**Density of states near the Fermi level and work function of films that contain nitrogen**

This file holds density of states near the Fermi level and work function for 16 films that contain nitrogen. The values come from PBEsol calculations run in CP2K. The crystal structures were relaxed with r2SCAN before these calculations.

| crystal | crystal structure | film | DOS within 0.2 eV of the Fermi level (states/eV per atom) | work function (eV) |
|---|---|---|---|---|
| Ta5NbC3N3(010) | Amm2 | 4.5 Å | 0.972 | 4.6 |
| TiMo3N2(010) | Imm2 | 4.2 Å | 0.677 | 3.7 |
| TaMoCN(11-20) | P-6m2 | 4.4 Å | 0.654 | 4.1 |
| Nb2VCN2(110) | I4/mmm | 4.3 Å | 0.620 | 3.5 |
| Nb2CN(100) | Imm2 | 8.9 Å | 0.579 | 4.0 |
| BaN2(010) | C2/c | 4.4 Å | 0.552 | 1.7 |
| ScTaN2(11-20) | P6_3/mmc | 4.6 Å | 0.536 | 3.4 |
| Ta3WN4(100) | Imm2 | 5.8 Å | 0.530 | 4.6 |
| TiNbCN(010) | C2/m | 7.7 Å | 0.455 | 3.7 |
| Ta2MoCN2(010) | Amm2 | 13.6 Å | 0.452 | 4.5 |
| Zr2HfTi3N6(100) | C2/m | 14.0 Å | 0.444 | 2.8 |
| HfTiN2(110) | P4/mmm | 6.6 Å | 0.415 | 2.5 |
| Hf2Ti2C3N(11-20) | R-3m | 6.3 Å | 0.403 | 3.3 |
| Ta2NbCN2(010) | Amm2 | 13.7 Å | 0.389 | 4.6 |
| MgTaN2(110) | P4/mmm | 4.4 Å | 0.273 | 2.6 |
| Au4IN(100) | I-4m2 | 14.4 Å | 0.183 | 4.5 |

In this table, the work function says little about the density of states near the Fermi level. Among these crystals, the density of states near the Fermi level of Ta5NbC3N3(010) is highest, at 0.972 states/eV per atom. The density of states near the Fermi level of Au4IN(100) is lowest, at 0.183 states/eV per atom.